### Values of band gaps across crystals of space group Pm that contain phosphorus

Using GPAW 26.7.0 at the r2SCAN level, we calculated the band gaps of 6 crystals of space group Pm that contain phosphorus. The table summarizes the results. The crystal structures were relaxed beforehand with PBE. Mean atomic masses follow from the composition and are not outputs of the calculations.

\begin{tabular}{lrr}
\hline
crystal & mean atomic mass (u) & band gap (eV) \\
\hline
In4Sb2AsP & 101.1 & 0.000 \\
In10SbAsP8 & 79.6 & 0.000 \\
Al10SbAsP8 & 35.7 & 0.702 \\
Ga10SbAsP8 & 57.1 & 0.703 \\
Al4SbAs2P & 51.3 & 1.088 \\
Al2BP3 & 26.3 & 1.223 \\
\hline
\end{tabular}

Crystals with a larger band gap tend to have a lower mean atomic mass. Compared with Al10SbAsP8, Ga10SbAsP8 has a larger band gap, 0.703 eV against 0.702 eV, and nevertheless a higher mean atomic mass, 57.1 u against 35.7 u. Along the series Al10SbAsP8 0.702 eV, Ga10SbAsP8 0.703 eV, In10SbAsP8 0.000 eV, where one element moves down its group, the band gap does not change monotonically.